For this table we calculated the electron affinity, band gap, mean nearest-neighbour distance and surface energy of 13 films with (11-20) faces that contain selenium, using PBEsol as implemented in VASP 6.6.1.

```json
[
  {"crystal": "Cd3Se2S(11-20)", "crystal structure": "P-3m1", "film": "7.9 Å", "electron affinity (eV)": 4.76, "band gap (eV)": 0.6, "mean nearest-neighbour distance (Å)": 2.57, "surface energy (J/m²)": 0.540},
  {"crystal": "CdSe(11-20)", "crystal structure": "wurtzite", "film": "10.8 Å", "electron affinity (eV)": 4.38, "band gap (eV)": 1.4, "mean nearest-neighbour distance (Å)": 2.60, "surface energy (J/m²)": 0.305},
  {"crystal": "MgCdSe2(11-20)", "crystal structure": "R-3m", "film": "3.9 Å", "electron affinity (eV)": 4.07, "band gap (eV)": 1.2, "mean nearest-neighbour distance (Å)": 2.53, "surface energy (J/m²)": 0.468},
  {"crystal": "Mg3ZnSe4(11-20)", "crystal structure": "R-3m", "film": "7.6 Å", "electron affinity (eV)": 3.90, "band gap (eV)": 1.2, "mean nearest-neighbour distance (Å)": 2.51, "surface energy (J/m²)": 0.625},
  {"crystal": "ScTlSe2(11-20)", "crystal structure": "R-3m", "film": "5.8 Å", "electron affinity (eV)": 3.88, "band gap (eV)": 0.6, "mean nearest-neighbour distance (Å)": 2.73, "surface energy (J/m²)": 0.670},
  {"crystal": "SnPbSeS(11-20)", "crystal structure": "P3m1", "film": "8.2 Å", "electron affinity (eV)": 3.87, "band gap (eV)": 0.6, "mean nearest-neighbour distance (Å)": 2.72, "surface energy (J/m²)": 0.303},
  {"crystal": "ZnCdSe2(11-20)", "crystal structure": "R3m", "film": "4.1 Å", "electron affinity (eV)": 3.68, "band gap (eV)": 2.1, "mean nearest-neighbour distance (Å)": 2.42, "surface energy (J/m²)": 0.282},
  {"crystal": "ZnCdSeS(11-20)", "crystal structure": "R3m", "film": "4.1 Å", "electron affinity (eV)": 3.67, "band gap (eV)": 2.2, "mean nearest-neighbour distance (Å)": 2.33, "surface energy (J/m²)": 0.338},
  {"crystal": "MgSe(11-20)", "crystal structure": "wurtzite", "film": "8.4 Å", "electron affinity (eV)": 3.52, "band gap (eV)": 2.8, "mean nearest-neighbour distance (Å)": 2.52, "surface energy (J/m²)": 0.466},
  {"crystal": "Mg2Zn2SeS3(11-20)", "crystal structure": "P3m1", "film": "5.9 Å", "electron affinity (eV)": 3.30, "band gap (eV)": 2.7, "mean nearest-neighbour distance (Å)": 2.33, "surface energy (J/m²)": 0.542},
  {"crystal": "Zn2SeS(11-20)", "crystal structure": "R3m", "film": "3.9 Å", "electron affinity (eV)": 3.28, "band gap (eV)": 2.6, "mean nearest-neighbour distance (Å)": 2.28, "surface energy (J/m²)": 0.360},
  {"crystal": "Zn5Se2S3(11-20)", "crystal structure": "R3m", "film": "3.9 Å", "electron affinity (eV)": 3.20, "band gap (eV)": 2.8, "mean nearest-neighbour distance (Å)": 2.28, "surface energy (J/m²)": 0.360},
  {"crystal": "Ca4Sb2Se(11-20)", "crystal structure": "P-6m2", "film": "5.0 Å", "electron affinity (eV)": 2.38, "band gap (eV)": 0.7, "mean nearest-neighbour distance (Å)": 2.88, "surface energy (J/m²)": 0.508}
]
```

Crystals with a larger mean nearest-neighbour distance tend to have a smaller band gap, though not in every case. One exception is MgSe(11-20). Its mean nearest-neighbour distance is larger than that of ZnCdSeS(11-20) (2.52 Å against 2.33 Å), yet its band gap is larger (2.8 eV against 2.2 eV).

A further case is Ca4Sb2Se(11-20) compared with Cd3Se2S(11-20). Here Ca4Sb2Se(11-20) has the larger mean nearest-neighbour distance, 2.88 Å against 2.57 Å, and still its band gap (0.7 eV) is larger than that of Cd3Se2S(11-20) (0.6 eV). Grouping the rows helps here: the crystals that contain zinc, 6 in all, have a mean band gap of 2.3 eV, and the others have a mean of 1.1 eV. With a mean nearest-neighbour distance of 2.51 Å for Mg3ZnSe4(11-20) and 2.52 Å for MgSe(11-20), the two are almost equal in mean nearest-neighbour distance. Their band gap values, 1.2 eV and 2.8 eV, are not.